# Calculated values of elastic constant C11, elastic constant C44 and Poisson's ratio across crystals that contain cadmium

Using UPET 0.3.1 at the PET-MAD-S 1.6+D3(BJ) level, we calculated the elastic constant C11, elastic constant C44 and Poisson's ratio of 11 crystals that contain cadmium. The results are tabulated below.

| crystal | structure | C11 (GPa) | C44 (GPa) | Poisson's ratio |
|---|---|---|---|---|
| GaCd2CuS4 | I-42m | 84.38 | 30 | 0.36 |
| Mg2ZnCdTe4 | P-4m2 | 65.63 | 21 | 0.33 |
| Zn2Cd3Te3S2 | R3m | 72.16 | 7 | 0.38 |
| ZnCd2Cl6 | P-3m1 | 62.07 | 7 | 0.30 |
| Zn2Cd3Te5 | R3m | 67.67 | 14 | 0.33 |
| CdCu2SiSe4 | I-42m | 87.66 | 34 | 0.34 |
| Cd2TeSe | P3m1 | 57.78 | 5 | 0.41 |
| Zn3CdSeS3 | P3m1 | 104.36 | 21 | 0.33 |
| Cd3Hg2SeS4 | I-4m2 | 81.42 | 21 | 0.39 |
| BeCdSeS | R3m | 99.91 | 26 | 0.31 |
| CdHgI4 | P-4m2 | 28.95 | 7 | 0.32 |

Crystals with a higher elastic constant C11 generally have a higher elastic constant C44 as well, although the trend is not without exceptions. For Zn3CdSeS3 and GaCd2CuS4 the pattern is reversed: Zn3CdSeS3 has the higher elastic constant C11 (104.36 GPa vs 84.38 GPa) but the lower elastic constant C44 (21 GPa vs 30 GPa). Of the crystals listed, CdCu2SiSe4 has the highest elastic constant C44 (34 GPa) and Cd2TeSe the lowest (5 GPa).